The table lists 14 crystals that contain sulfur together with their density, minimum direct gap, effective hole mass and effective electron mass. All values were calculated with PBE in VASP 6.6.1.

```
crystal,structure,density (g/cm³),minimum direct gap (eV),hole mass (mₑ),electron mass (mₑ)
Zn8Te3Se2S3,Pm,4.943,0.84,0.234,0.1
RbYS2,R-3m,3.579,2.98,0.581,0.6
Zn5HgSe3S3,P3m1,5.189,0.74,0.296,0.1
MgPb2SeS2,Immm,6.450,1.37,0.248,0.2
NaBiS2,I4_1/amd,5.131,1.02,0.155,0.2
Mg6Te2SeS3,P3m1,2.937,1.39,0.498,0.2
Zn2SeS,P-4m2,4.596,1.48,0.298,0.1
SiGe3S8,C2,2.825,2.04,0.876,0.6
Cd2TeS,Cm,5.154,0.43,0.179,0.1
Mg3Zn3SeS5,P3m1,3.172,1.74,0.447,0.2
Cu2BiSbS4,P2_1/m,5.552,0.78,1.292,0.5
CdBi2S4,I-42d,5.772,1.39,0.719,0.2
Ge4SN4O,Cm,4.357,2.35,2.124,0.3
Zn3CdS4,R3m,4.196,1.46,0.446,0.2
```

For MgPb2SeS2 the density is 6.450 g/cm³, the highest value in the table. For SiGe3S8 it is 2.825 g/cm³, the lowest value. A tendency appears when we sort by the minimum direct gap. As the minimum direct gap becomes larger, the density mostly becomes lower. MgPb2SeS2 and Cd2TeS run against this tendency. Although MgPb2SeS2 has the larger minimum direct gap (1.37 eV, compared with 0.43 eV for Cd2TeS), its density of 6.450 g/cm³ is higher than the 5.154 g/cm³ of Cd2TeS. Split the table into two groups. The 3 crystals that contain bismuth have a mean density of 5.485 g/cm³. The others have a mean of 4.309 g/cm³. Take MgPb2SeS2 (minimum direct gap 1.37 eV) and Mg6Te2SeS3 (minimum direct gap 1.39 eV). These values are close. The densities, 6.450 g/cm³ and 2.937 g/cm³, are not.